This table shows the minimum direct gap, mean nearest-neighbour distance and formation energy of 11 crystals that contain gallium. None of the values is measured: all were calculated in SIESTA with PBEsol+D3(BJ).

```
crystal             minimum direct gap (eV)  mean nearest-neighbour distance (Å)  formation energy (eV/atom)
Ga2SeS (Cm)                           1.153                               2.3763                     -0.6574
GaIn3P4 (P-43m)                       0.983                               2.4368                     -0.1791
Al4GaAs3N2 (I-4m2)                    1.075                               2.2098                     -0.4704
Ga2O3 (R-3c)                          2.848                               1.9320                     -2.0171
Ga2InAs3 (Imm2)                       0.193                               2.4724                     -0.2362
GaInP2 (P3m1)                         0.710                               2.4021                     -0.2038
Ga2O3 (C2/m)                          2.163                               1.8705                     -1.9900
AlGa6As5P2 (Cm)                       1.160                               2.3985                     -0.3167
GaCuTe2 (I-42d)                       0.516                               2.5515                     -0.0716
Ga5As2P3 (I-4m2)                      1.295                               2.3808                     -0.3205
GaSb (zinc blende)                    0.214                               2.6348                     -0.0748
```

If we compare the formation energy with the mean nearest-neighbour distance, we see a general tendency for a higher formation energy to come with a larger mean nearest-neighbour distance. GaIn3P4 and Ga2InAs3 are one example that goes against this tendency. GaIn3P4 has the higher formation energy (-0.1791 eV/atom against -0.2362 eV/atom), but its mean nearest-neighbour distance is smaller: 2.4368 Å against 2.4724 Å. The formation energy ranges from -2.0171 eV/atom for Ga2O3 (R-3c) to -0.0716 eV/atom for GaCuTe2.